Results for films that contain arsenic: mean nearest-neighbour distance and electron affinity

Below are 17 films that contain arsenic with their mean nearest-neighbour distance and electron affinity. All values come from PBE calculations run in GPAW 26.7.0.

```
crystal              crystal structure                    film  mean nearest-neighbour distance (Å)  electron affinity (eV)
Ga3AlAs4(010)                       Cm                   4.1 Å                               2.4336                   3.693
ZnSiAsP(11-20)                     R3m                   5.8 Å                               2.3204                   4.895
AlAs(11-20)                   wurtzite                   6.1 Å                               2.4545                   4.436
Ga2In3As5(010)                      Cm                   8.5 Å                               2.5540                   4.028
Zn2Si2BiAsP2(11-20)                  –  8 Å, Bi at the surface                               2.3753                   4.046
AlGa4As5(010)                       Cm                   8.2 Å                               2.4747                   3.951
Al3Ga2SbAs4(11-20)                 R3m                   4.1 Å                               2.4532                   3.681
AlGa2SbAs2(100)                   Imm2                   6.3 Å                               2.5287                   4.721
AlGa2As3(11-20)                   P3m1                   6.1 Å                               2.4789                   4.786
GaCuAsCl(010)                       Cc                   3.9 Å                               2.2775                   3.455
Ga2SbAs(11-20)                     R3m                   6.4 Å                               2.5395                   4.614
ZnSnAsP(010)                        Cc                   4.1 Å                               2.4163                   4.234
InAs(11-20)                   wurtzite                   8.7 Å                               2.6448                   4.083
CuAgAs2Te2(100)                 Pmn2_1                   4.4 Å                               2.4914                   4.718
AlIn2SbAs2(100)                   Imm2                   4.4 Å                               2.5692                   3.807
Ga2BAs3(11-20)                    P3m1                   5.8 Å                               2.2770                   4.857
CaAl2GaAs(11-20)                  P3m1                   8.5 Å                               2.6572                   3.587
```

Knowing the mean nearest-neighbour distance of a crystal in this table says little about its electron affinity. The largest mean nearest-neighbour distance in the table belongs to CaAl2GaAs(11-20) (2.6572 Å), the smallest to Ga2BAs3(11-20) (2.2770 Å).